### Mean nearest-neighbour distance and net spin moment per atom across a set of crystals of two elements

For 11 crystals of two elements, we calculated the mean nearest-neighbour distance and net spin moment per atom with PBE, running GPAW 26.7.0. Here is what came out.

```
crystal,structure,mean nearest-neighbour distance (Å),net moment per atom (μB)
FeSb2,Pnnm,2.57,0.3
MnS,R-3m,2.57,0.0
Co3W,Cu3Au type,2.54,0.2
Ni3Pt,Pmmm,2.51,0.6
MnNi3,Pmmm,2.49,1.3
CoCu3,Fm-3m,2.49,0.4
CoCu,P4/mmm,2.47,0.9
FeSi,NiAs type,2.37,0.4
MnS2,Fd-3m,2.35,1.0
CrC,rock salt,2.05,0.7
Fe3N,P6_322,1.91,1.5
```

As a rough rule here, the larger the net spin moment per atom, the smaller the mean nearest-neighbour distance. A case that breaks the pattern is MnNi3 next to CrC. Its net spin moment per atom is larger, 1.3 μB compared with 0.7 μB, and still its mean nearest-neighbour distance is larger, 2.49 Å compared with 2.05 Å.